## Table of density, maximum zone-centre phonon frequency without LO shift and volume per atom for crystals of space group P3m1

This report covers 10 crystals of space group P3m1. Their density, maximum zone-centre phonon frequency without LO shift and volume per atom were obtained from LDA calculations carried out with VASP.

| crystal | density (g/cm³) | max. phonon at Γ, no LO shift (cm⁻¹) | volume per atom (Å³) |
|---|---|---|---|
| AlBN2 | 3.393 | 1036 | 8.1 |
| ScAlN2 | 3.462 | 674 | 12.0 |
| InAlN2 | 5.582 | 723 | 12.6 |
| Al2GaSbN2 | 5.041 | 711 | 15.0 |
| GaAlP2 | 3.310 | 443 | 19.9 |
| NaBSe2 | 3.976 | 788 | 20.0 |
| GeSeS | 5.061 | 352 | 20.1 |
| Al6As5N | 3.751 | 692 | 20.3 |
| Zn2TeS | 5.298 | 309 | 22.8 |
| AlGaSbAs | 4.846 | 329 | 25.1 |

Crystals with a higher maximum zone-centre phonon frequency without LO shift tend to have a smaller volume per atom, though this is not a strict rule. Compare NaBSe2 with ScAlN2. Although NaBSe2 has a higher maximum zone-centre phonon frequency without LO shift (788 cm⁻¹ versus 674 cm⁻¹), its volume per atom is larger (20.0 Å³ versus 12.0 Å³). Al6As5N and GaAlP2 do not follow the tendency either. With 692 cm⁻¹ for Al6As5N and 443 cm⁻¹ for GaAlP2, the maximum zone-centre phonon frequency without LO shift is higher for Al6As5N, while the volume per atom is larger for Al6As5N, at 20.3 Å³ against 19.9 Å³. Of the crystals in the table, 5 contain nitrogen. Their mean maximum zone-centre phonon frequency without LO shift is 767 cm⁻¹, while the others have a mean of 444 cm⁻¹. In the maximum zone-centre phonon frequency without LO shift column the two ends are AlBN2 and Zn2TeS: AlBN2 has the highest maximum zone-centre phonon frequency without LO shift with 1036 cm⁻¹, and Zn2TeS the lowest maximum zone-centre phonon frequency without LO shift with 309 cm⁻¹.